### Calculated shear modulus and bulk modulus of crystals with the rock-salt structure that contain carbon

The following table presents calculated values of the shear modulus and bulk modulus for 6 crystals with the rock-salt structure that contain carbon. The calculations were performed in CP2K 2026.2 with PBE.

```
crystal  shear modulus (GPa)  bulk modulus (GPa)
WC                       178                 371
TaC                      224                 328
SiC                      201                 247
ScC                       74                 155
GeC                       94                 152
InC                       57                 124
```

Crystals with a higher bulk modulus tend to have a higher shear modulus as well, although the relation is not strict. The tendency does not hold for WC and TaC. The bulk modulus is 371 GPa for WC and 328 GPa for TaC, but the shear modulus of WC, 178 GPa, is lower than the 224 GPa of TaC. Of the crystals in the table, WC has the highest bulk modulus (371 GPa) and InC the lowest (124 GPa).